You'll find 7 point defects in crystals that contain selenium listed below together with their maximum gap near the Fermi level and maximum atomic spin moment, each calculated with HSE06 using VASP 6.6.1. I should mention that the crystal structures were relaxed beforehand with r2SCAN, not with the method used here.

| crystal | crystal structure | defect | max. gap near the Fermi level (eV) | max. spin moment of an atom (μB) |
|---|---|---|---|---|
| MgMnCr4Se8 | F-43m | Cr vacancy, cell of 27 atoms | 0.276 | 4.4 |
| MnSe2O6 | P2_1/c | 25% Sb | 1.675 | 2.9 |
| GaCuSe2 | I-42d | Ru-doped, cell of 32 atoms | 0.294 | 0.9 |
| MgSe | wurtzite | Sb-doped, cell of 48 atoms | 1.524 | 0.4 |
| Ga2Se3 | Cc | Hg-doped, cell of 50 atoms | 1.518 | 0.3 |
| BeSe | zinc blende | Au-doped, cell of 54 atoms | 2.417 | 0.2 |
| Cs2Se | Pnma | Cs vacancy (4-fold site), cell of 23 atoms | 2.529 | 0.1 |

The maximum atomic spin moment ranges from 0.1 μB for the Cs vacancy in Cs2Se up to 4.4 μB for the Cr vacancy in MgMnCr4Se8. There is a general tendency for the maximum gap near the Fermi level to be smaller where the maximum atomic spin moment is larger. MnSe2O6 with 25% Sb has a larger maximum atomic spin moment than Hg-doped Ga2Se3 (2.9 μB against 0.3 μB), but its maximum gap near the Fermi level, 1.675 eV, is larger than that of Hg-doped Ga2Se3, 1.518 eV.